Each row of the table belongs to one of 8 crystals of space group R-3 and gives density and minimum optical phonon frequency, calculated with MACE-MPA-0+D3(BJ) in MACE.

```
crystal,density (g/cm³),min. optical phonon at Γ (cm⁻¹)
La2TiPbO6,7.01,67.5
AlBiO3,6.76,102.0
CaZrO3,4.29,155.0
Li2TaSbO6,6.44,-130.1
ScAl3O6,3.63,217.3
Ba6Na2BiAsO12,6.08,78.5
La2AlGaO6,6.85,47.4
YAl3O6,3.99,149.5
```

- A tendency is clear: where the density is higher, the minimum optical phonon frequency is mostly lower.
- La2TiPbO6 runs against this: its density is higher than that of Li2TaSbO6 (7.01 g/cm³ against 6.44 g/cm³), yet its minimum optical phonon frequency, 67.5 cm⁻¹, is higher than the -130.1 cm⁻¹ of Li2TaSbO6.
- At the top of the range, ScAl3O6 reaches a minimum optical phonon frequency of 217.3 cm⁻¹. At the bottom stands Li2TaSbO6 with -130.1 cm⁻¹.

Reading the table: each phonon frequency listed with a minus sign is imaginary. Where one appears, the structure is not stable as given.